### Formation energy and mean nearest-neighbour distance in crystals of space group I-4m2 that contain chlorine

The table lists the formation energy and mean nearest-neighbour distance of 7 crystals of space group I-4m2 that contain chlorine, calculated with PBEsol in Quantum ESPRESSO. Unlike the other columns, the mean atomic mass is obtained directly from the formula and not from the calculations.

| crystal | formation energy (eV/atom) | mean nearest-neighbour distance (Å) | mean atomic mass (u) |
|---|---|---|---|
| Au4NCl | 0.583 | 2.19 | 139.56 |
| ZrAsN2Cl | -0.384 | 2.13 | 45.92 |
| Cu2AgCl3 | -0.408 | 2.34 | 56.89 |
| CsLiAu2Cl6 | -0.912 | 2.58 | 74.65 |
| ZrVN2Cl | -0.973 | 2.04 | 41.13 |
| ZrBN2Cl | -1.235 | 1.79 | 33.10 |
| HfBN2Cl | -1.267 | 1.79 | 50.55 |

In general, the mean atomic mass is higher where the mean nearest-neighbour distance is larger. ZrVN2Cl departs from this tendency: its mean nearest-neighbour distance is larger than that of HfBN2Cl (2.04 Å against 1.79 Å), yet its mean atomic mass is lower (41.13 u against 50.55 u).